**Calculated surface energy, work function, density of states near the Fermi level and mean nearest-neighbour distance of films with (100) faces that contain silicon**

Calculations with LDA, carried out in CP2K, give the surface energy, work function, density of states near the Fermi level and mean nearest-neighbour distance of the 8 films with (100) faces that contain silicon listed below.

```
crystal	crystal structure	film	surface energy (J/m²)	work function (eV)	DOS within 0.2 eV of the Fermi level (states/eV per atom)	mean nearest-neighbour distance (Å)
ZrCo2Si2(100)	I4/mmm	7.4 Å	3.1	4.791	0.987	2.30
TiSi(100)	Pnma	9.7 Å	2.8	3.138	0.555	2.42
MoSiGe(100)	I4mm	11.4 Å	2.7	5.002	0.578	2.57
TiSi2(100)	Cmcm	7.1 Å	2.4	4.462	0.584	2.44
ZrTiSi2(100)	Pmn2_1	7.4 Å	2.2	3.993	0.594	2.47
CoNiSi4(100)	Pmmn	5.7 Å	2.0	5.090	0.490	2.27
ZrCuSiAs(100)	P4/nmm	7.3 Å	1.9	4.825	0.496	2.47
Si2Ge2SnC(100)	Imm2	7.2 Å	1.0	4.867	0.242	2.15
```

Where the density of states near the Fermi level is higher, the surface energy is mostly higher too. Compared with TiSi(100), ZrTiSi2(100) has the higher density of states near the Fermi level (0.594 states/eV per atom against 0.555 states/eV per atom). Even so, its surface energy is lower: 2.2 J/m² against 2.8 J/m². The surface energy spans from 1.0 J/m² for Si2Ge2SnC(100) up to 3.1 J/m² for ZrCo2Si2(100).